Data set: band gap and electron affinity of films that contain tellurium

Included here are 9 films that contain tellurium, each with its band gap and electron affinity. The calculations were carried out in Quantum ESPRESSO 7.5 at the PBEsol level. Geometry relaxation was done separately with PBE, and the resulting structures were used as they stood.

\begin{tabular}{lrrrr}
\hline
crystal & crystal structure & film & band gap (eV) & electron affinity (eV) \\
\hline
Sr3Cd3Ge3Te8Se4(100) & – & 13 Å, Se at the surface & 0.689 & 4.73 \\
KNaTe(001) & Pnma & 4.7 Å & 1.927 & 1.29 \\
HgTe(110) & zinc blende & 4.7 Å & 1.240 & 3.89 \\
CdTe(110) & – & 12 Å, Te at the surface & 1.172 & 4.13 \\
Ge2TeS(010) & Cm & 4.0 Å & 1.020 & 4.02 \\
Cd3TeSeS(100) & Imm2 & 4.4 Å & 1.585 & 3.84 \\
Cd3Te2Se(010) & Imm2 & 20.6 Å & 0.779 & 4.55 \\
GeTe(11-20) & R3m & 10.6 Å & 0.589 & 4.30 \\
BeTe(11-20) & wurtzite & 8.0 Å & 2.356 & 3.22 \\
\hline
\end{tabular}

On the whole, band gap and electron affinity move in opposite directions: where the band gap is larger, the electron affinity tends to be smaller. The trend does not hold for Sr3Cd3Ge3Te8Se4(100) and GeTe(11-20). Although Sr3Cd3Ge3Te8Se4(100) has the larger band gap of the two (0.689 eV versus 0.589 eV), its electron affinity of 4.73 eV is larger than that of GeTe(11-20) (4.30 eV). Across the set, band gap ranges from 0.589 eV for GeTe(11-20) to 2.356 eV for BeTe(11-20).